### Table of mean nearest-neighbour distance and effective electron mass for crystals of space group P3m1

For 14 crystals of space group P3m1, the table gives the mean nearest-neighbour distance and effective electron mass calculated with PBE+D3(BJ) in GPAW.

```
crystal         mean nearest-neighbour distance (Å)  electron mass (mₑ)
Hf2Sn3Se5S5                                  2.6224                0.47
Sn3Se2S4                                     2.6191                0.34
HfSnSe2S2                                    2.6098                0.49
HfSeS                                        2.5979                0.50
Hf3Se2S4                                     2.5693                0.54
GeSn3Se4S4                                   2.5649                0.45
SiSnSe3S                                     2.5568                0.35
Ga3InTeSe3                                   2.5448                0.08
Cd4SeS3                                      2.5446                0.11
Al8Te4Se3S                                   2.5326                0.55
Ga8Te2Se3S3                                  2.4618                0.12
Al6Ga2Te2Se3S3                               2.4579                0.56
Ga4TeSeS2                                    2.4504                0.13
W2SeS3                                       2.4297                0.50
```

- No clear relation between mean nearest-neighbour distance and effective electron mass can be seen in this table.
- The largest mean nearest-neighbour distance in the table belongs to Hf2Sn3Se5S5 (2.6224 Å), the smallest to W2SeS3 (2.4297 Å).
- With almost equal mean nearest-neighbour distance (2.4579 Å for Al6Ga2Te2Se3S3, 2.4504 Å for Ga4TeSeS2), the two still differ clearly in effective electron mass: 0.56 mₑ and 0.13 mₑ.

Whether every crystal listed here can actually be made is not settled by these calculations. Some are known only on paper.